The table below lists the density and volume per atom I have calculated so far for 11 crystals that contain oxygen, using revPBE+D4 in VASP. The mean atomic mass in the table is not a calculated result. It follows directly from the formula of each crystal.

| crystal | structure | mean atomic mass (u) | density (g/cm³) | volume per atom (Å³) |
|---|---|---|---|---|
| BaZrO3 | cubic perovskite | 55 | 6.1 | 15.1 |
| BiClO | P4/nmm | 87 | 7.8 | 18.5 |
| SnO2 | P4_2/mnm | 50 | 6.8 | 12.3 |
| Sr3SnO | Pm-3m | 80 | 4.8 | 27.6 |
| MgO | rock salt | 20 | 3.6 | 9.4 |
| SnO2 | R-3m | 50 | 6.6 | 12.6 |
| SrO | rock salt | 52 | 4.9 | 17.5 |
| HfO2 | Pnma | 70 | 11.8 | 9.8 |
| WO3 | P4/nmm | 58 | 6.8 | 14.1 |
| HfSiO4 | I4_1/amd | 45 | 7.0 | 10.8 |
| CO2 | I-42d | 15 | 3.2 | 7.7 |

Of the crystals in the table, Sr3SnO has the largest volume per atom (27.6 Å³) and CO2 the smallest volume per atom (7.7 Å³). I see a general tendency for a larger volume per atom to go with a higher mean atomic mass. The trend does not hold for SnO2 (R-3m) and HfO2. Although the volume per atom of SnO2 (R-3m) is larger (12.6 Å³ compared with 9.8 Å³), its mean atomic mass of 50 u is lower than the 70 u of HfO2.